For 12 crystals of four elements, the following table gives the density, density of states near the Fermi level and volume per atom. All values were calculated with PBEsol, using the unnamed plane-wave code.

| crystal | density (g/cm³) | DOS within 0.2 eV of the Fermi level (states/eV per atom) | volume per atom (Å³) |
|---|---|---|---|
| V3RuCN3 (P3m1) | 7.24 | 0.555 | 8.83 |
| La2GaFeO6 (P4/mmm) | 7.37 | 0.293 | 11.25 |
| Ta2CrWN2 (P4mm) | 15.02 | 0.272 | 11.53 |
| Mg2CdFeO4 (P4/mmm) | 5.05 | 0.385 | 11.54 |
| Ba2MnFeO6 (P4/mmm) | 6.81 | 0.322 | 11.74 |
| Mn2CoRhGe2 (P-6m2) | 9.11 | 0.708 | 12.67 |
| Ti6AlInC2 (P4/mmm) | 5.19 | 0.615 | 14.49 |
| Ti2PtMoSi4 (Pm) | 7.08 | 0.463 | 14.63 |
| TiTaAlW (P4mm) | 11.31 | 0.573 | 16.14 |
| FeSbTeC (Pmn2_1) | 7.03 | 0.658 | 18.75 |
| InNiAu2Sn2 (Immm) | 11.58 | 0.447 | 19.24 |
| RbCuAgBr4 (I-4m2) | 3.99 | 0.186 | 34.27 |

Of all the crystals listed, Ta2CrWN2 has the highest density (15.02 g/cm³) and RbCuAgBr4 the lowest (3.99 g/cm³). There is no obvious connection here between volume per atom and density. To obtain the density, divide the mean atomic mass in u by the volume per atom in Å³, then multiply by 1.6605 to convert to g/cm³. Ta2CrWN2 and Mg2CdFeO4 have nearly the same volume per atom (11.53 Å³ and 11.54 Å³), but clearly different density (15.02 g/cm³ and 5.05 g/cm³).